# Calculated maximum zone-centre phonon frequency without LO shift, minimum optical phonon frequency, shear modulus and transverse speed of sound of crystals of three elements

Using SevenNet, I obtained the maximum zone-centre phonon frequency without LO shift, minimum optical phonon frequency, shear modulus and transverse speed of sound of 8 crystals of three elements at the SevenNet-l3i5 level. These calculated values are listed in the table.

| crystal | structure | max. phonon at Γ, no LO shift (cm⁻¹) | min. optical phonon at Γ (cm⁻¹) | shear modulus (GPa) | transverse speed of sound (km/s) |
|---|---|---|---|---|---|
| TiMoN2 | Pmm2 | 571.00 | 109.83 | 104.8 | 3.873 |
| Ti4Cr3N7 | C2/m | 520.64 | 75.54 | 84.8 | 3.876 |
| In6AsN5 | P31m | 499.08 | 68.05 | 36.6 | 2.379 |
| AlCo6Mo | P-6m2 | 361.34 | 65.16 | 64.5 | 2.732 |
| Co2AgIr | Pmmm | 214.19 | 62.51 | 73.9 | 2.419 |
| MgZn2Se3 | I-4m2 | 294.53 | 58.23 | 17.6 | 2.007 |
| PbSO4 | Pmn2_1 | 1045.63 | 33.81 | 16.8 | 1.779 |
| HfSe2O6 | P2_1/c | 901.20 | 29.61 | 17.6 | 1.928 |

The transverse speed of sound and the shear modulus broadly go together in this table. A higher transverse speed of sound usually comes with a higher shear modulus. This does not hold for Ti4Cr3N7 and TiMoN2. Although Ti4Cr3N7 has the higher transverse speed of sound (3.876 km/s against 3.873 km/s), its shear modulus (84.8 GPa) is lower than that of TiMoN2 (104.8 GPa).